### Computed volume per atom and density for a set of crystals of space group I4/mmm

We report the volume per atom and density of 7 crystals of space group I4/mmm, calculated at the PBE level with VASP 6.6.1. The mean atomic mass requires no calculation, as it is fixed by the chemical formula.

| crystal | volume per atom (Å³) | mean atomic mass (u) | density (g/cm³) |
|---|---|---|---|
| Ta2W | 17.48 | 181.9 | 17.28 |
| SnPb3Se4 | 29.53 | 132.0 | 7.42 |
| InCd2 | 25.01 | 113.2 | 7.52 |
| CaSn2Se3 | 27.55 | 85.7 | 5.17 |
| Rb | 88.37 | 85.5 | 1.61 |
| K2Sb | 39.37 | 66.7 | 2.81 |
| Si4S | 16.52 | 28.9 | 2.90 |

A higher density is, for the most part, accompanied by a higher mean atomic mass. Si4S and Rb run counter to this tendency. The density of Si4S (2.90 g/cm³) exceeds that of Rb (1.61 g/cm³), whereas the mean atomic mass of Si4S (28.9 u) is lower than that of Rb (85.5 u).

Rb has the heavier atoms yet the lower density, a result attributable to its volume per atom of 88.37 Å³, compared with 16.52 Å³ for Si4S. Across the table, the density spans from 1.61 g/cm³ in Rb up to 17.28 g/cm³ in Ta2W.